Table of effective electron mass, band gap and maximum zone-centre phonon frequency without LO shift for crystals that contain tellurium

Listed are 7 crystals that contain tellurium and their effective electron mass, band gap and maximum zone-centre phonon frequency without LO shift. The calculations used rVV10 and were carried out in the unnamed plane-wave code.

| crystal | structure | electron mass (mₑ) | band gap (eV) | max. phonon at Γ, no LO shift (cm⁻¹) |
|---|---|---|---|---|
| TeH8C13 | P2/c | 5.2 | 2.0 | 3110 |
| MoTeSe | P-6m2 | 0.7 | 0.5 | 316 |
| Sc3BiTe2Se4 | Cm | 0.7 | 0.8 | 256 |
| WMoTe4 | Cmm2 | 0.6 | 0.8 | 262 |
| ScInTe3 | Cmc2_1 | 0.4 | 0.3 | 217 |
| Sn4TeSeS2 | Pm | 0.3 | 0.5 | 243 |
| Ge7SnTe8 | Cm | 0.3 | 0.5 | 150 |

There is a broad trend in the table. A higher maximum zone-centre phonon frequency without LO shift tends to go with a larger effective electron mass, though not in every case. Compare WMoTe4 with Sc3BiTe2Se4. With 262 cm⁻¹ against 256 cm⁻¹, WMoTe4 has the higher maximum zone-centre phonon frequency without LO shift. Its effective electron mass, however, is smaller, at 0.6 mₑ against 0.7 mₑ.